Bulk modulus, Poisson's ratio, shear modulus and minimum direct gap of crystals of space group P3m1

The following table gathers 6 crystals of space group P3m1, together with their bulk modulus, Poisson's ratio, shear modulus and minimum direct gap as calculated at the PBEsol level in GPAW. Whether all of these crystals can be made is not something these calculations reveal, and some exist only on paper.

```
crystal     bulk modulus (GPa)  Poisson's ratio  shear modulus (GPa)  minimum direct gap (eV)
GeSn2Te2Se               44.54           0.2349                   29                     0.19
BeCd2Se3                 56.79           0.3498                   19                     0.93
In3AsP2                  64.18           0.2934                   31                     0.18
ZnSnSeS                  24.86           0.2461                   15                     0.62
MgZn2SeS2                65.94           0.3361                   24                     1.73
LiInS2                   37.54           0.3327                   14                     0.59
```

Of all the crystals here, MgZn2SeS2 has the largest minimum direct gap (1.73 eV), while In3AsP2 has the smallest (0.18 eV). If you plot the Poisson's ratio against the minimum direct gap, most points follow a rising trend, so a larger minimum direct gap usually means a higher Poisson's ratio. Contrary to this tendency, GeSn2Te2Se has a larger minimum direct gap than In3AsP2 (0.19 eV against 0.18 eV), while its Poisson's ratio is lower (0.2349 against 0.2934). Averaged over the 3 crystals that contain sulfur, the minimum direct gap comes to 0.98 eV, compared with 0.43 eV for the rest of the table.